## Change in volume per atom, density of states near the Fermi level and distance to the site's neighbours of point defects in crystals that contain nitrogen

We calculated the change in volume per atom, density of states near the Fermi level and distance to the site's neighbours of 9 point defects in crystals that contain nitrogen with r2SCAN, using VASP. The results are summarized in the table.

```
crystal    crystal structure                     defect  change in volume (%)  DOS within 0.4 eV of the Fermi level (states/eV per atom)  mean distance to neighbours (Å)
Ti4NbC2N3                R3m                    16.7% O                   0.5                                                       0.40                             2.23
Ti5NbN6                P-3m1                    16.7% C                   1.1                                                       0.38                             2.14
TaMoN2                 P-3m1                      25% C                   1.6                                                       0.31                             2.21
HfTiN2                P4/nmm                      25% C                   1.9                                                       0.34                             2.23
TaN                NiAs type  P-doped, cell of 36 atoms                   2.9                                                       0.16                             2.34
VN                 NiAs type                    5.56% S                   3.0                                                       0.51                             2.24
Hf2CN                   R-3m  S-doped, cell of 28 atoms                   3.3                                                       0.23                             2.47
TaNb2CN2                P3m1                     25% Bi                   9.4                                                       0.46                             2.79
Nb4N5                   I4/m                      20% P                  11.4                                                       0.43                             2.40
```

On the whole, the distance to the site's neighbours and the change in volume per atom rise together: a larger distance to the site's neighbours mostly goes with a larger change in volume per atom. The trend does not hold for Ti4NbC2N3 with 16.7% O and TaMoN2 with 25% C. Although Ti4NbC2N3 with 16.7% O has a larger distance to the site's neighbours (2.23 Å versus 2.21 Å), its change in volume per atom is smaller, at 0.5 % compared with 1.6 %.